The work function, mean nearest-neighbour distance and density of states near the Fermi level of 17 films with (010) faces that contain oxygen are given below. These values come from calculations with PBEsol in VASP 6.6.1.

```
crystal           crystal structure                     film  work function (eV)  mean nearest-neighbour distance (Å)  DOS within 0.2 eV of the Fermi level (states/eV per atom)
NaO2(010)                         –    8 Å, O at the surface               4.812                                 1.66                                                      1.163
IrWO5(010)                     Amm2                    9.8 Å               5.203                                 1.88                                                      0.267
Li2CuO2(010)                   Immm                    7.4 Å               3.204                                 1.91                                                      0.652
TiIrO4(010)                    Cmmm                    6.5 Å               5.970                                 1.91                                                      0.613
TcO2(010)                    P2_1/c                    9.5 Å               5.605                                 1.92                                                      0.537
TiWO4(010)                     Cmmm                    3.4 Å               4.728                                 1.93                                                      0.741
TaCrO4(010)                    Cmmm                   13.1 Å               5.213                                 1.94                                                      0.140
Ir3RuO8(010)                   Cmmm                    9.5 Å               5.804                                 1.94                                                      0.734
WMoO4(010)                     Cmmm                   10.5 Å               5.162                                 1.94                                                      0.361
TiTaO4(010)                    Cmmm                   10.1 Å               4.199                                 1.95                                                      0.441
NbWO4(010)                     Cmmm                    7.0 Å               5.255                                 1.95                                                      0.480
TaNbW2O8(010)                  Cmm2                   10.5 Å               4.449                                 1.96                                                      0.415
Ag3O4(010)                   P2_1/c                   13.8 Å               6.140                                 2.01                                                      0.579
Hf3W3S2O10(010)                   –   10 Å, S at the surface               4.228                                 2.04                                                      0.584
Hf3W3Se2O10(010)                  –  10 Å, Se at the surface               4.056                                 2.06                                                      0.636
Ag3SO3(010)                       –    9 Å, S at the surface               5.751                                 2.07                                                      0.424
RhWS2O2(010)                   Cmmm                   12.0 Å               5.581                                 2.11                                                      0.655
```

Plotting the density of states near the Fermi level against the work function would give a scattered picture. In this table the two show no clear connection. For Ag3O4(010) the work function is 6.140 eV, the largest value in the table. For Li2CuO2(010) it is 3.204 eV, the smallest value. For NaO2(010) and TiWO4(010), the work function is almost the same, at 4.812 eV and 4.728 eV. The density of states near the Fermi level is clearly different. It is 1.163 states/eV per atom for NaO2(010) and 0.741 states/eV per atom for TiWO4(010).